The electron affinity and band gap of 7 films with (010) faces that contain sulfur were computed with the unnamed plane-wave code, using HSE06, and are shown in the following table.

```
crystal          crystal structure    film  electron affinity (eV)  band gap (eV)
Pb7Se2S5(010)                 C2/m   8.5 Å                     3.6            1.1
Mg6Se5S(010)                  C2/m  11.5 Å                     3.4            2.1
SrS3(010)                     Aea2   8.1 Å                     3.1            2.6
Ba2SrS3(010)                  Immm   9.3 Å                     1.7            3.2
YS2(010)                      C2/m   4.3 Å                     3.0            3.1
Sc2TeS2(010)                  Immm   7.6 Å                     3.8            2.0
Ga2In2Te5S(010)                 Cm   4.2 Å                     4.1            2.0
```

The band gap ranges from 1.1 eV for Pb7Se2S5(010) to 3.2 eV for Ba2SrS3(010). On the whole, a larger band gap goes together with a smaller electron affinity in this table. The tendency does not hold for Ga2In2Te5S(010) and Pb7Se2S5(010). With 2.0 eV against 1.1 eV, Ga2In2Te5S(010) has the larger band gap, but with 4.1 eV against 3.6 eV, its electron affinity is larger.